The table below lists the defect formation energy and outward shift of the neighbours of 13 point defects in crystals that contain phosphorus, all calculated with PET-OMat-S in UPET.

| crystal | crystal structure | defect | defect formation energy (eV) | mean outward shift of neighbours (Å) |
|---|---|---|---|---|
| Al3In2As3P2 | R3m | Al vacancy (next to 1 As and 3 P), cell of 29 atoms | 4.331 | 0.03 |
| GaIn3As3P | Pmm2 | As-on-In antisite (site 1 of 3), cell of 32 atoms | 1.530 | -0.03 |
| Ga2In5P7 | Imm2 | Ga-on-P antisite (site 2 of 4), cell of 28 atoms | 1.982 | 0.08 |
| In6As5P | P3m1 | As vacancy (site 2 of 5), cell of 35 atoms | 2.152 | -0.18 |
| In7As6P | R3 | As vacancy (site 2 of 2), cell of 27 atoms | 2.169 | -0.16 |
| BP | Imm2 | P vacancy, −1.2% biaxial strain in the (110) plane, cell of 31 atoms | 5.538 | 0.06 |
| Al4As3P | Pmm2 | As-on-Al antisite (next to 4 As), cell of 32 atoms | 2.148 | 0.13 |
| AlIn3AsP3 | Pm | P-on-As antisite, cell of 32 atoms | -0.060 | -0.07 |
| Al2Ga3InP6 | R3 | Ga-on-P antisite (site 3 of 4), cell of 24 atoms | 2.462 | 0.10 |
| Al4Ga2PN5 | P3m1 | P-on-Al antisite (site 4 of 4), cell of 36 atoms | 5.493 | 0.10 |
| TaNb3P4 | Pm | Nb vacancy (site 2 of 3), cell of 31 atoms | 2.493 | -0.42 |
| Al2PN | P3m1 | Al-on-P antisite, cell of 36 atoms | 2.953 | 0.07 |
| Cs4PCl | Pmc2_1 | Cl-on-P antisite, cell of 24 atoms | -2.452 | 0.11 |

Knowing the outward shift of the neighbours of a crystal here tells us little about its defect formation energy. These are neutral defects. The energies assume that atoms are exchanged with the pure elements.